# Band gap and mean nearest-neighbour distance for a set of crystals that contain zinc

Below are band gap and mean nearest-neighbour distance of 6 crystals that contain zinc. They come from PW91 calculations run in SIESTA.

```
crystal,band gap (eV),mean nearest-neighbour distance (Å)
SrZn2As2 (P-3m1),0.34,2.70
Mg5Zn3O8 (R3m),2.00,2.14
Zn3Bi2 (Pn-3m),0.00,2.83
ZnPd (P4/mmm),0.00,2.67
ZnPdP4 (Pc),0.53,2.29
NaZn2 (P6/mmm),0.00,2.78
```

On the whole, the mean nearest-neighbour distance drops as the band gap rises. The tendency does not hold for SrZn2As2 and ZnPd. SrZn2As2 has a larger band gap (0.34 eV vs. 0.00 eV). Its mean nearest-neighbour distance is nonetheless larger (2.70 Å vs. 2.67 Å).